## Band gaps computed for crystals with the rock-salt structure

This table lists the band gaps of 10 crystals with the rock-salt structure, calculated with r2SCAN in VASP. Structural relaxation was carried out separately, with PBEsol, before the properties were computed. The column of mean atomic mass is computed from composition, not from the calculations.

| crystal | band gap (eV) | mean atomic mass (u) |
|---|---|---|
| SnTe | 0.0 | 123 |
| LaSe | 0.0 | 109 |
| BaS | 2.5 | 85 |
| BaO | 2.3 | 77 |
| ZrS | 0.0 | 62 |
| SrO | 3.7 | 52 |
| TiN | 0.0 | 31 |
| CaO | 4.2 | 28 |
| AlN | 5.4 | 20 |
| MgO | 5.6 | 20 |

The band gap and the mean atomic mass broadly move in opposite directions: where the band gap is larger, the mean atomic mass is usually lower. BaS and TiN run against the tendency: with a band gap of 2.5 eV against 0.0 eV, BaS has the larger band gap, whereas its mean atomic mass, 85 u against 31 u, is higher. The mean band gap is 4.0 eV for the 4 crystals that contain oxygen and 1.3 eV for the rest of the table.